**A table of Fermi velocity and lattice parameter c for crystals of space group Pmmm**

Collected here are 13 crystals of space group Pmmm together with their Fermi velocity and lattice parameter c, as calculated in VASP 6.6.1 with r2SCAN.

| crystal | mean Fermi velocity (×10⁵ m/s) | c (Å) |
|---|---|---|
| AlCu3 | 10.649 | 5.289 |
| Al3Ni | 7.850 | 5.445 |
| TaW2Mo | 7.721 | 4.537 |
| InCuAgIr | 7.205 | 4.163 |
| TaVSi2 | 5.716 | 4.432 |
| AlCuRuW | 5.507 | 4.355 |
| InNiCuPd | 5.076 | 4.003 |
| TaVW2 | 4.994 | 4.476 |
| TiNbSi2 | 4.959 | 4.501 |
| TiAl2W | 4.571 | 5.497 |
| ZrHfSi2 | 4.534 | 4.881 |
| Ta2AlCu | 4.487 | 5.556 |
| AlNiAgPt | 4.250 | 4.021 |

In this table, the Fermi velocity and the lattice parameter c show no clear relation to each other. Among these crystals, AlNiAgPt has the lowest Fermi velocity, 4.250 ×10⁵ m/s, and AlCu3 the highest, 10.649 ×10⁵ m/s.

Calculations like these cannot confirm that every one of these crystals is obtainable, and a number of them exist only on paper.